# Calculated density, volume per atom and band gap for crystals of space group C2/m

The density, volume per atom and band gap shown here were obtained from PBE+D3(BJ) calculations in GPAW 26.7.0 for 10 crystals of space group C2/m. The mean atomic mass was not calculated in the runs. It was worked out from the chemical formula.

\begin{tabular}{lrrrr}
\hline
crystal & density (g/cm³) & volume per atom (Å³) & band gap (eV) & mean atomic mass (u) \\
\hline
HfNb3S8 & 5.209 & 18.96 & 0.000 & 59.47 \\
VSnS4 & 4.223 & 19.52 & 0.000 & 49.65 \\
TlAuCl4 & 5.720 & 26.28 & 0.000 & 90.52 \\
HfNbSe4 & 7.312 & 22.23 & 0.000 & 97.88 \\
Hf2VSe6 & 7.228 & 22.51 & 0.000 & 97.97 \\
NbPtSe4 & 7.864 & 21.25 & 0.000 & 100.64 \\
HfVSe4 & 6.962 & 21.68 & 0.000 & 90.89 \\
HfTaSe4 & 8.334 & 22.43 & 0.000 & 112.55 \\
ZrHfSe2S2 & 5.894 & 23.09 & 0.242 & 81.96 \\
BiSeS & 7.126 & 24.86 & 0.628 & 106.67 \\
\hline
\end{tabular}

HfTaSe4 had the highest density of all the crystals, 8.334 g/cm³, whereas the density of VSnS4 was the lowest, 4.223 g/cm³. Crystals with a higher density tended to have a higher mean atomic mass as well. HfNbSe4 and BiSeS went against this. With 7.312 g/cm³, HfNbSe4 had a higher density than BiSeS, which had 7.126 g/cm³. Even so, the mean atomic mass of HfNbSe4, 97.88 u, was lower than that of BiSeS, 106.67 u. Going down the group in the series HfVSe4 6.962 g/cm³, HfNbSe4 7.312 g/cm³, HfTaSe4 8.334 g/cm³, the density rose each time.